# Computed formation energy, mean nearest-neighbour distance, bulk modulus and shear modulus for a set of crystals that contain phosphorus

This table summarises the formation energy, mean nearest-neighbour distance, bulk modulus and shear modulus of 8 crystals that contain phosphorus. Each value comes from a PET-OMAD-S calculation run in UPET.

| crystal | structure | formation energy (eV/atom) | mean nearest-neighbour distance (Å) | bulk modulus (GPa) | shear modulus (GPa) |
|---|---|---|---|---|---|
| Nb8As7P | P1 | −0.784 | 2.572 | 158 | 77 |
| Al4AsPN2 | P-42m | −0.685 | 2.074 | 116 | 66 |
| Ta3As2P | Cmcm | −0.619 | 2.548 | 178 | 104 |
| TaNbP2 | R-3m | −0.593 | 2.509 | 187 | 55 |
| Al5As2P3 | I-4m2 | −0.509 | 2.398 | 77 | 40 |
| AlGa2As2P | Cm | −0.379 | 2.391 | 70 | 38 |
| AlIn5As3P3 | Cm | −0.244 | 2.503 | 61 | 29 |
| AlIn4SbAsP3 | P1 | −0.218 | 2.501 | 59 | 28 |

On the whole, the shear modulus tends to rise with the bulk modulus. The tendency does not hold for TaNbP2 and Nb8As7P. The bulk modulus is 187 GPa for TaNbP2 and 158 GPa for Nb8As7P, while the shear modulus is 55 GPa and 77 GPa respectively, so the shear modulus of TaNbP2 is lower. The 5 crystals that contain aluminium have a mean bulk modulus of 77 GPa, compared with 174 GPa for the rest.